### Computed values of substitution energy and distance to the site's neighbours: chlorine-doped crystals

This table contains calculated substitution energy and distance to the site's neighbours for 8 chlorine-doped crystals. Method: MACE-MPA-0. Program: MACE.

| crystal | crystal structure | defect | substitution energy (eV) | mean distance to neighbours (Å) |
|---|---|---|---|---|
| Cd4TeSe3 | P4/mmm | Cl-doped, cell of 32 atoms | -1.4 | 2.975 |
| SrLi4Se2Br2 | P4/mmm | Cl-doped, cell of 36 atoms | -0.4 | 2.530 |
| Al2S3 | P6_1 | Cl-doped, cell of 30 atoms | -0.2 | 2.676 |
| Cu2O | Cmme | Cl-doped, +2.4% biaxial strain in the (110) plane, cell of 24 atoms | 2.5 | 2.213 |
| TiO2 | P4_2/mnm | Cl-doped, cell of 24 atoms | 2.8 | 2.402 |
| Hf3AlN | Cmcm | Cl-doped, cell of 30 atoms | 3.8 | 2.479 |
| Ti2N | I4_1/amd | Cl-doped, cell of 30 atoms | 4.4 | 2.276 |
| Al2O3 | C2/m | Cl-doped, cell of 30 atoms | 5.5 | 2.193 |

Cl-doped Cd4TeSe3 has the lowest substitution energy in the table, at -1.4 eV. The highest substitution energy, 5.5 eV, is found for Cl-doped Al2O3. Crystals with a higher substitution energy tend to have a smaller distance to the site's neighbours. An exception is Cl-doped Hf3AlN: its substitution energy is higher than that of Cl-doped Cu2O (3.8 eV against 2.5 eV), but its distance to the site's neighbours is larger (2.479 Å against 2.213 Å).

The defects considered carry no charge. Atoms added or removed are exchanged with the pure elements.